Below, the Poisson's ratio, bulk modulus, Young's modulus and volume per atom are listed for 14 crystals that contain iridium. These values were obtained from calculations with r2SCAN in the unnamed plane-wave code.

| crystal | structure | Poisson's ratio | bulk modulus (GPa) | Young's modulus (GPa) | volume per atom (Å³) |
|---|---|---|---|---|---|
| Ti2Al2RhIrRu2 | I4mm | 0.281 | 230 | 302.39 | 13.9 |
| NbIr | P4/mmm | 0.323 | 274 | 291.62 | 15.8 |
| Co2IrSn3 | Cmmm | 0.274 | 153 | 206.81 | 17.7 |
| IrO2 | rutile | 0.339 | 299 | 288.77 | 10.6 |
| LiCoIrSi | P3m1 | 0.251 | 218 | 324.94 | 11.1 |
| IrGe | Pnma | 0.332 | 184 | 185.51 | 15.6 |
| Ir3RuO8 | Immm | 0.336 | 296 | 290.97 | 10.6 |
| IrSn | P6/mmm | 0.288 | 174 | 221.82 | 19.8 |
| LiCoIrSi | F-43m | 0.260 | 219 | 315.60 | 11.0 |
| TaIr5 | C2/m | 0.256 | 350 | 512.81 | 14.7 |
| Ir3Sn2S2 | R-3m | 0.283 | 131 | 170.88 | 18.1 |
| ThIr | Cmcm | 0.424 | 140 | 63.73 | 23.4 |
| ScIr2 | cubic Laves | 0.302 | 236 | 279.63 | 16.6 |
| Al4GaIr5 | P4/mmm | 0.315 | 250 | 278.03 | 13.5 |

The bulk modulus is highest for TaIr5 (350 GPa) and lowest for Ir3Sn2S2 (131 GPa). Where the bulk modulus is higher, the volume per atom is mostly smaller.

This does not hold for NbIr and LiCoIrSi (P3m1). The bulk modulus of NbIr is higher (274 GPa against 218 GPa), but its volume per atom is larger, at 15.8 Å³ against 11.1 Å³. A mean bulk modulus of 153 GPa is found for the 3 crystals that contain tin, compared with 245 GPa for the rest.